Films that contain zirconium, calculated band gap, mean nearest-neighbour distance and electron affinity

The band gap, mean nearest-neighbour distance and electron affinity given here for 9 films that contain zirconium come from PBE calculations in VASP.

```
crystal            crystal structure                    film  band gap (eV)  mean nearest-neighbour distance (Å)  electron affinity (eV)
ZrHfO4(100)                     Pmmn                   5.4 Å            2.6                                2.064                     2.3
ZrO2(100)                   P4_2/nmc                   7.2 Å            3.5                                2.025                     2.5
ZrCoSb(110)             half-Heusler                   4.3 Å            0.2                                2.419                     3.7
Zr2Rh2BiSb(11-20)                R3m                   4.5 Å            0.3                                2.568                     3.7
ZrHfTi2O8(100)                 I-4m2                   3.4 Å            3.3                                1.870                     3.8
Ce2ZrO6(10-10)                 P-3m1                   6.6 Å            1.9                                2.117                     3.8
ZrSiO4(110)                    F-43m                   8.8 Å            0.9                                1.681                     5.0
Zr3Sn2O10(100)                     –  9 Å, Sn at the surface            0.6                                2.091                     5.2
ZrSeS(110)                      Imma                  10.7 Å            0.6                                2.528                     5.2
```

A larger band gap tends to go with a smaller mean nearest-neighbour distance. The tendency fails for ZrHfO4(100) compared with ZrSiO4(110): band gap 2.6 eV against 0.9 eV, yet mean nearest-neighbour distance 2.064 Å against 1.681 Å, so its mean nearest-neighbour distance is larger despite its larger band gap.